The table covers 14 point defects in crystals that contain gallium. Its columns give the maximum atomic spin moment and maximum gap near the Fermi level, as calculated with AM05 in SIESTA 5.4.2. The calculations used structures relaxed beforehand with PBEsol.

| crystal | crystal structure | defect | max. spin moment of an atom (μB) | max. gap near the Fermi level (eV) |
|---|---|---|---|---|
| GaAgTe2 | I-42d | Se-doped, cell of 32 atoms | 0.30 | 0.256 |
| ScGaCu2O4 | P-3m1 | Cu-on-Sc antisite, cell of 32 atoms | 0.03 | 0.730 |
| GaN | zinc blende | N interstitial, cell of 33 atoms | 0.34 | 1.210 |
| Ga2CdO4 | spinel | Ga vacancy, cell of 27 atoms | 0.41 | 1.435 |
| AlGaCu2O4 | P-3m1 | Ga vacancy, cell of 31 atoms | 0.28 | 1.518 |
| ScGaN2 | P3m1 | Ga vacancy, cell of 35 atoms | 0.67 | 1.655 |
| Ga3AlN4 | P-43m | Al vacancy, cell of 31 atoms | 0.54 | 1.860 |
| AlGaIn2O6 | P-6m2 | In vacancy, cell of 29 atoms | 0.34 | 1.882 |
| ScGa2InO6 | P-3m1 | Cd-doped, cell of 30 atoms | 0.23 | 1.886 |
| Sc2AlGaO6 | R3 | Pb-doped, cell of 40 atoms | 0.25 | 1.888 |
| AlGaO3 | – | Zn-doped, sheet, cell of 35 atoms | 0.14 | 2.289 |
| GaAlN2 | Cm | Ga vacancy, −1% biaxial strain in the (11-20) plane, cell of 31 atoms | 0.61 | 2.592 |
| AlGa2InO6 | R3 | Ga vacancy (site 1 of 2), cell of 39 atoms | 0.41 | 2.616 |
| AlGa3O6 | R3 | Ga vacancy (site 3 of 3), cell of 39 atoms | 0.45 | 3.089 |

The maximum atomic spin moment does not follow the maximum gap near the Fermi level in any clear way here. A similar maximum gap near the Fermi level does not mean a similar maximum atomic spin moment. The Al vacancy in Ga3AlN4 and Pb-doped Sc2AlGaO6 have a maximum gap near the Fermi level of 1.860 eV and 1.888 eV, but a maximum atomic spin moment of 0.54 μB and 0.25 μB.